**Band gaps of crystals that contain bismuth**

Calculations with vdW-DF-cx in VASP give the band gaps of the 8 crystals that contain bismuth listed in the table below. The geometry of each crystal comes from an earlier relaxation with r2SCAN, which is a different method from the one used here. Unlike the other columns, the mean atomic mass is not calculated but follows from the formula alone.

```
crystal    structure  band gap (eV)  mean atomic mass (u)
AuBi       NiAs type          0.000                   203
InAu6Bi5         R32          0.000                   195
In5Au6Bi         R32          0.000                   164
Bi2TeO2       I4/mmm          0.000                   116
Ag2BiO3         Pnn2          0.747                    79
Ge2BiSbS5         Cm          0.387                    71
SrBi2O6        P-31m          1.366                    67
BiFeO3           R3c          0.833                    63
```

It is useful to split the table. The 3 crystals that contain gold average 0.000 eV in band gap, while the others average 0.667 eV. The band gap tends to run against the mean atomic mass. Crystals whose mean atomic mass is higher mostly show a smaller band gap, though not in every case. Compare Ag2BiO3 with Ge2BiSbS5. The mean atomic mass is 79 u for Ag2BiO3 and 71 u for Ge2BiSbS5, so that of Ag2BiO3 is higher. Even so, the band gap of Ag2BiO3, 0.747 eV, is larger than that of Ge2BiSbS5, 0.387 eV.